**Calculated bulk modulus and density of crystals of space group P4/mmm**

For 11 crystals of space group P4/mmm, the table gives bulk modulus and density as calculated with PBEsol in Quantum ESPRESSO 7.5.

| crystal | bulk modulus (GPa) | density (g/cm³) |
|---|---|---|
| CaPb | 38 | 7.175 |
| SnPbTe2 | 47 | 7.520 |
| NbW3 | 291 | 16.694 |
| LaSc | 39 | 5.302 |
| Y2SeS | 95 | 5.530 |
| K2HF | 24 | 2.075 |
| La2TeS | 73 | 6.289 |
| NiPd | 212 | 10.849 |
| MgCdO2 | 150 | 6.044 |
| WMo3 | 293 | 12.734 |
| ZnNi | 177 | 9.008 |

The highest bulk modulus in the table belongs to WMo3, 293 GPa, the lowest to K2HF, 24 GPa. Crystals with a higher bulk modulus mostly have a higher density as well. Exceptions exist. For Y2SeS, the bulk modulus is 95 GPa and the density 5.530 g/cm³, for CaPb they are 38 GPa and 7.175 g/cm³, so the bulk modulus of Y2SeS is higher while its density is lower. MgCdO2 and SnPbTe2 also run against the tendency, since the bulk modulus is higher for MgCdO2 (150 GPa against 47 GPa) but the density of MgCdO2 (6.044 g/cm³) is lower than that of SnPbTe2 (7.520 g/cm³).